### Computed volume per atom and minimum direct gap for crystals that contain gallium

Using PBE in VASP 6.6.1, we calculated the volume per atom and minimum direct gap of 12 crystals that contain gallium, and the results are listed below. For mean atomic mass, the formula is all that is needed, so this column is not a calculated property.

```
crystal	structure	mean atomic mass (u)	volume per atom (Å³)	minimum direct gap (eV)
Ga2In3N5	R-3m	55.4	11.7	0.328
LaGa2BiO6	P4/mmm	58.3	12.0	2.719
AlGa3As2P2	Pmm2	56.0	22.2	1.093
Al2GaN3	P6_3mc	27.6	11.0	3.037
Al6Ga2P7N	Cm	33.3	19.3	0.598
Ga2HgTe4	I-4	121.5	33.7	0.649
Al2GaInP4	P-4m2	45.3	22.1	1.650
Ga3InN4	Pm	47.5	12.8	0.824
LiGaInCuO4	P3m1	39.9	12.7	0.711
Al5Ga3N8	P-4	28.5	11.1	3.007
Al2Ga2C3	R-3m	32.8	12.2	1.888
ScGaO3	I4/mcm	32.5	10.7	2.582
```

Of all entries, Ga2HgTe4 has the largest volume per atom at 33.7 Å³, and ScGaO3 has the smallest volume per atom at 10.7 Å³. On the whole, mean atomic mass and volume per atom go together here: where the mean atomic mass is higher, the volume per atom is usually larger too. Exceptions exist. Take Ga2In3N5: its mean atomic mass, 55.4 u, is higher than that of Al6Ga2P7N, 33.3 u. Yet its volume per atom, 11.7 Å³, is smaller than that of Al6Ga2P7N, 19.3 Å³.